**Data on outward shift of the neighbours, defect formation energy, maximum shift of a host atom and maximum gap near the Fermi level for point defects in crystals that contain magnesium**

Using VASP at the PBEsol level, we calculated the outward shift of the neighbours, defect formation energy, maximum shift of a host atom and maximum gap near the Fermi level of 16 point defects in crystals that contain magnesium. The table summarizes the results.

```
crystal      crystal structure                                                                         defect  mean outward shift of neighbours (Å)  defect formation energy (eV)  max. shift of a host atom (Å)  max. gap near the Fermi level (eV)
Mg6ZnO7                   C2/m                                     Mg vacancy (site 3 of 3), cell of 41 atoms                                   0.1                          7.81                            0.2                                3.68
Mg5ZnO6                   C2/m                                     Mg vacancy (site 1 of 3), cell of 23 atoms                                   0.1                          8.26                            0.1                                3.63
Cs2Mg2I3Br3              P-6m2                                                   Mg vacancy, cell of 29 atoms                                   0.1                          5.01                            0.5                                3.45
MgGa2O4                   Imma                                            Ga-on-Mg antisite, cell of 28 atoms                                  −0.1                          3.40                            0.1                                2.42
MgZn2O3                  I-4m2                                     O vacancy (next to 4 Zn), cell of 29 atoms                                  −0.2                          3.82                            0.2                                2.27
MgZnO2                    R-3m                                            Zn-on-Mg antisite, cell of 28 atoms                                   0.0                          2.89                            0.0                                2.20
Mg3Zn2O5                  C2/m                            O vacancy (next to 5 Mg and 1 Zn), cell of 29 atoms                                   0.0                          6.03                            0.5                                2.20
CaMgTe2                   P3m1  Ca-on-Mg antisite, +1.2% biaxial strain in the (0001) plane, cell of 36 atoms                                   0.2                         −1.27                            0.5                                2.13
Mg3ZnO4                  Pm-3m                            O vacancy (next to 4 Mg and 2 Zn), cell of 31 atoms                                   0.0                          5.65                            0.2                                2.03
Mg4Zn3O7                    Cm                                      O vacancy (site 1 of 7), cell of 27 atoms                                  −0.1                          4.51                            0.4                                1.78
Mg2Zn3O5                  Imm2                                      O vacancy (site 2 of 3), cell of 29 atoms                                  −0.1                          4.82                            0.3                                1.65
Mg2SiSnN4                  I-4                              Sn-on-Mg antisite (site 1 of 2), cell of 32 atoms                                   0.1                          4.50                            0.4                                1.46
Sr2MgH6                  P-3m1                                                    H vacancy, cell of 26 atoms                                   0.0                          1.25                            0.1                                1.41
MgTi2NiO6                   R3                                            Ti-on-Ni antisite, cell of 40 atoms                                  −0.1                         −4.69                            0.1                                0.81
MgZnRh4O8                F-43m                                            Mg-on-Rh antisite, cell of 28 atoms                                   0.0                         −4.70                            0.1                                0.72
RbMg4ScAs4                P2/m                              Sc-on-Mg antisite (7-fold site), cell of 30 atoms                                   0.0                         −0.50                            0.2                                0.63
```

In most cases, the maximum gap near the Fermi level is larger where the defect formation energy is higher. The O vacancy in Mg3ZnO4 departs from this trend: its defect formation energy of 5.65 eV exceeds the 3.40 eV of the Ga-on-Mg antisite in MgGa2O4, yet its maximum gap near the Fermi level of 2.03 eV is smaller than the 2.42 eV of the Ga-on-Mg antisite in MgGa2O4. The defects considered carry no charge. Their energies are given for atoms exchanged with the pure elements.